For this report I calculated the maximum gap near the Fermi level and distance to the site's neighbours of 15 point defects in crystals that contain oxygen, using PBE in VASP, and the results are gathered in the table below.

```
crystal     crystal structure                                             defect  max. gap near the Fermi level (eV)  mean distance to neighbours (Å)
CsLiSO4                  P6_3                         Rb-doped, cell of 28 atoms                               5.376                           3.1578
Sr2CaO3                 P-3m1  16.7% N, −2.4% biaxial strain in the (0001) plane                               1.580                           2.5938
Ca2SiCO6                  R32                                             25% Na                               3.727                           2.5042
AlFeBi2O6                  R3                         Cd-doped, cell of 30 atoms                               0.234                           2.3944
PbTiO3                   Cmm2    16.7% In, +1% biaxial strain in the (110) plane                               0.961                           2.3018
Zr3Hf3N4O6                 Cm                                            12.5% C                               1.988                           2.1804
BaZrO3       cubic perovskite                         In-doped, cell of 40 atoms                               3.327                           2.1772
Mg2AlGa3O8                 Cm                                            6.25% F                               2.048                           2.1684
Al2Ga2SiO8                 Cm                         Ge-doped, cell of 26 atoms                               2.219                           2.0709
AlAgO2                   R-3m                         Mg-doped, cell of 28 atoms                               1.578                           2.0691
MgTa2O6              P4_2/mnm                         Ti-doped, cell of 36 atoms                               2.700                           1.9863
AlGaO3                     Cm                                            16.7% N                               1.898                           1.9213
LaYAl2O6                 Imm2                         Ge-doped, cell of 40 atoms                               4.143                           1.9195
TiO2                       C2                                             25% Al                               3.175                           1.7657
ZrHfSi2O8               I-4m2                         Fe-doped, cell of 36 atoms                               1.299                           1.7637
```

Looking at the distance to the site's neighbours, the two ends of the range are Rb-doped CsLiSO4 at 3.1578 Å and Fe-doped ZrHfSi2O8 at 1.7637 Å. No clear trend links the distance to the site's neighbours to the maximum gap near the Fermi level in this set of results.